### Results for crystals of space group P6/mmm that contain tungsten: density and volume per atom

Using the unnamed code with PBE, I calculated the density and volume per atom of 9 crystals of space group P6/mmm that contain tungsten, and these are the values. The mean atomic mass is taken from the formula and is not an output of the calculations.

| crystal | density (g/cm³) | mean atomic mass (u) | volume per atom (Å³) |
|---|---|---|---|
| Zr2WGe2 | 7.26 | 102.3 | 23.39 |
| HfW | 13.64 | 181.2 | 22.05 |
| Cu4W | 6.96 | 87.6 | 20.92 |
| TiWSi3 | 5.13 | 63.2 | 20.46 |
| ScW | 9.89 | 114.4 | 19.21 |
| TaW2Ge3 | 12.05 | 127.8 | 17.60 |
| WS2 | 8.47 | 82.7 | 16.21 |
| WSi5 | 5.98 | 54.0 | 15.00 |
| W2B5 | 8.76 | 60.2 | 11.42 |

The density and the mean atomic mass tend to go together: a higher density mostly comes with a higher mean atomic mass. Compared with Cu4W, W2B5 has a higher density (8.76 g/cm³ against 6.96 g/cm³) and still a mean atomic mass that is lower (60.2 u against 87.6 u). More room per atom explains why Cu4W is less dense than W2B5. Its volume per atom of 20.92 Å³, against 11.42 Å³, more than makes up for its heavier atoms. At the top of the range in density is HfW with 13.64 g/cm³, at the bottom TiWSi3 with 5.13 g/cm³.